Here are density of states near the Fermi level, mean nearest-neighbour distance and energy above the bulk for 7 sheets that contain tin. Every value was calculated with r2SCAN+rVV10, using VASP 6.6.1.

```
crystal               form  DOS within 0.2 eV of the Fermi level (states/eV per atom)  mean nearest-neighbour distance (Å)  energy above the bulk (J/m²)
ZrSnSe4           4 layers                                                      0.150                               2.6904                         0.299
TiSnSeS3          2 layers                                                      0.105                               2.4962                         0.303
VSn2Se5S          2 layers                                                      0.276                               2.4986                         0.311
Ti2MoSn2Se10  single layer                                                      0.433                               2.5721                         0.322
Si4Ge2SnC3    single layer                                                      0.152                               2.0250                         0.345
MoSnSe2S2     single layer                                                      0.304                               2.4940                         0.366
ReSnS4        single layer                                                      0.394                               2.2947                         0.866
```

There is a tendency for energy above the bulk and mean nearest-neighbour distance to move in opposite directions: where the energy above the bulk is higher, the mean nearest-neighbour distance is usually smaller. Compare Ti2MoSn2Se10 with TiSnSeS3: Ti2MoSn2Se10 has the higher energy above the bulk, 0.322 J/m² against 0.303 J/m², while its mean nearest-neighbour distance of 2.5721 Å is larger than the 2.4962 Å of TiSnSeS3.